Calculated band gap and lattice parameter a of crystals with the wurtzite structure

The following table presents calculated values of the band gap and lattice parameter a for 8 crystals with the wurtzite structure. The calculations were performed in SIESTA with PBEsol+D3(BJ).

```
crystal  band gap (eV)   a (Å)
AlN               4.33  3.1022
BN                5.04  2.5388
ZnS               2.54  3.7738
GaN               1.99  3.1768
BeO               7.62  2.6872
InN               0.00  3.5488
CuCl              1.09  3.6823
AlAs              1.75  3.9955
```

The band gap ranges from 0.00 eV for InN to 7.62 eV for BeO. As a general tendency, rather than a rule, the crystals with a larger band gap are those with a smaller lattice parameter a. The tendency does not hold for ZnS and InN. The band gap is 2.54 eV for ZnS and 0.00 eV for InN, but the lattice parameter a of ZnS, 3.7738 Å, is larger than the 3.5488 Å of InN.